## Formation energy and band gap computed for crystals of space group Pbam

What follows is a table of formation energy and band gap for 13 crystals of space group Pbam, computed with PBEsol in VASP 6.6.1. Unlike the other columns, the mean atomic mass is simply worked out from the formula and is not a computed result. With PBEsol, calculated band gaps are usually smaller than measured ones.

| crystal | formation energy (eV/atom) | band gap (eV) | mean atomic mass (u) |
|---|---|---|---|
| Sc2Pt3Si2 | −1.2463 | 0.0 | 104.47 |
| Ta2Se5 | −0.3548 | 0.2 | 108.11 |
| Al2Ga2Bi2Se9 | −0.4521 | 0.5 | 88.14 |
| Ta2S5 | −0.6461 | 0.6 | 74.60 |
| Cd2SiO4 | −1.7551 | 1.0 | 45.27 |
| Al2Ga2Bi2S9 | −0.6344 | 1.2 | 59.99 |
| Ca2PbO4 | −2.2898 | 1.5 | 50.19 |
| Tl4PbI6 | −0.7696 | 2.0 | 162.37 |
| Cs2HgS2 | −0.8837 | 2.2 | 106.11 |
| Al2Ga2Bi2O9 | −2.1524 | 2.6 | 50.36 |
| BaTa2O6 | −3.0871 | 2.9 | 66.14 |
| Mg2SnO4 | −2.3511 | 2.9 | 33.05 |
| K4PbI6 | −1.3854 | 3.0 | 102.27 |

The band gap is largest for K4PbI6 (3.0 eV) and smallest for Sc2Pt3Si2 (0.0 eV). The formation energy and the band gap mostly move in opposite directions here, with a higher formation energy usually meaning a smaller band gap. Compare Al2Ga2Bi2S9 with Sc2Pt3Si2: the formation energy is −0.6344 eV/atom for Al2Ga2Bi2S9 and −1.2463 eV/atom for Sc2Pt3Si2, so Al2Ga2Bi2S9 has the higher formation energy. Even so, its band gap of 1.2 eV is larger than the 0.0 eV of Sc2Pt3Si2. Averaged over the 5 crystals that contain oxygen, the band gap is 2.2 eV. For the remaining crystals the mean is 1.2 eV.